## Crystals of three elements: band gaps

For 10 crystals of three elements we have calculated the band gaps with PBE0@PBE, using GPAW 26.7.0, and the results are collected in the following table. The geometry of each crystal comes from an earlier relaxation with PBEsol, which is a different method from the one used here. Unlike the other columns, the mean atomic mass is not calculated but follows from the formula alone.

| crystal | structure | mean atomic mass (u) | band gap (eV) |
|---|---|---|---|
| Zn2TeSe | R3m | 84.33 | 2.146 |
| ZnCd3Se4 | P-43m | 89.81 | 2.348 |
| Zn3CdTe4 | P6_3mc | 102.37 | 2.708 |
| Be2TeSe | P-4m2 | 56.15 | 3.203 |
| BaSnO3 | R-3c | 60.81 | 3.320 |
| Ga2CdO4 | spinel | 45.12 | 4.000 |
| CaZnO2 | P3m1 | 34.36 | 4.769 |
| Ga4GeO8 | C2/m | 36.89 | 4.819 |
| Si2SnO6 | C2 | 30.10 | 5.999 |
| Ca2ZnF6 | Immm | 28.84 | 8.412 |

The largest band gap in the table belongs to Ca2ZnF6 (8.412 eV), the smallest to Zn2TeSe (2.146 eV). The mean atomic mass tends to run against the band gap. Crystals whose band gap is larger mostly show a lower mean atomic mass, though not in every case. Compare Zn3CdTe4 with Zn2TeSe. The band gap is 2.708 eV for Zn3CdTe4 and 2.146 eV for Zn2TeSe, so that of Zn3CdTe4 is larger. Even so, the mean atomic mass of Zn3CdTe4, 102.37 u, is higher than that of Zn2TeSe, 84.33 u. It is useful to split the table. The 3 crystals that contain selenium average 2.566 eV in band gap, while the others average 4.861 eV.